# Computed volume per atom and band gap of crystals of space group Cm

Here we list volume per atom and band gap for 14 crystals of space group Cm. The calculations used r2SCAN and were run in the unnamed plane-wave code. Unlike the other values, the mean atomic mass does not come from the calculations. It is fixed by the formula.

```
crystal       volume per atom (Å³)  mean atomic mass (u)  band gap (eV)
Sc2TiSiO7                    12.26                 25.26           4.58
Al6As5P                      22.47                 47.29           1.80
Hf2Ti3VN6                    10.19                 52.96           0.00
Zr4HfTiN6                    11.59                 56.27           0.00
Ta3NbO10                     13.80                 56.84           2.39
AlIn2BAs4                    22.97                 70.89           0.00
Al5In3Sb4As4                 28.75                 79.13           0.42
Al2CoPd6                     14.31                 83.49           0.00
Cd3HgTeS3                    27.74                 95.20           0.49
GaInSbAs                     28.75                 95.31           0.00
Cd3TeSeS                     29.60                 95.98           0.99
AlGaIn2Sb4                   32.02                101.67           0.38
Cd2TeSe                      31.94                107.85           0.83
Hg4Se3S                      28.67                133.92           0.00
```

AlGaIn2Sb4 has the largest volume per atom in the table, 32.02 Å³. Hf2Ti3VN6 has the smallest volume per atom, 10.19 Å³. In most cases, the volume per atom is larger where the mean atomic mass is higher. This is a tendency, not a rule. The trend does not hold for Hg4Se3S and Cd3TeSeS. Mean atomic mass: 133.92 u for Hg4Se3S, 95.98 u for Cd3TeSeS. Volume per atom: 28.67 Å³ for Hg4Se3S, 29.60 Å³ for Cd3TeSeS. So Hg4Se3S has the higher mean atomic mass, but its volume per atom is smaller. Of the crystals listed, 3 contain titanium. On average their volume per atom is 11.35 Å³. The other crystals average 25.55 Å³.